# Crystals of space group R3m that contain sulfur compared by band gaps

The band gaps of 10 crystals of space group R3m that contain sulfur were calculated with PBE in GPAW 26.7.0 and are gathered in the table that follows. The geometries are taken from an earlier relaxation carried out with PBEsol. Unlike the other columns, the mean atomic mass comes from the formula alone and not from the calculations.

| crystal | band gap (eV) | mean atomic mass (u) |
|---|---|---|
| MgZnS2 | 2.5 | 38.5 |
| Zn3BeTeS3 | 0.5 | 53.6 |
| BeCdSeS | 2.0 | 58.1 |
| LiGaTeS | 1.5 | 59.1 |
| Zn2SeS | 1.5 | 60.4 |
| Mg4HgSe4S | 0.9 | 64.6 |
| FeBiS3 | 0.0 | 72.2 |
| ZnSnSeS | 0.5 | 73.8 |
| Zr4Te3SeS4 | 0.0 | 79.6 |
| HgPbTeS | 0.2 | 141.9 |

Crystals with a larger band gap tend to have a lower mean atomic mass, though the trend is not strict. Compare Zn2SeS with Zn3BeTeS3. The former has the larger band gap, 1.5 eV against 0.5 eV, but its mean atomic mass is higher, 60.4 u against 53.6 u. The calculations leave open whether all of these crystals can be prepared, and some of them exist only as computed structures.